## Crystals that contain indium and their calculated minimum direct gaps

The following table holds calculated values. It gives the minimum direct gaps for 10 crystals that contain indium. The calculations used HSE06 in VASP. All structures had already been relaxed with rev-vdW-DF2. This is a different method from the one used for the values. Unlike the other columns, the mean atomic mass does not come from the calculations. It is read off the formula.

```
crystal,mean atomic mass (u),minimum direct gap (eV)
In2Pb2Se5 (P-3m1),115,0.92
GaInTeSe (Cm),98,1.05
GaInSe2 (Cm),86,1.14
InPb2PO6 (Pmm2),66,2.45
ZnIn2S4 (P6_3mc),60,1.04
Zn3In2S6 (P3m1),56,0.71
InBN2 (P-6m2),38,0.48
AlInBN3 (P3m1),32,0.70
Al3InB2N6 (P3m1),25,2.04
InB7N8 (Cmm2),19,4.02
```

No clear link between the mean atomic mass and the minimum direct gap appears in this table. Among these crystals, the minimum direct gap is largest for InB7N8 (4.02 eV). It is smallest for InBN2 (0.48 eV).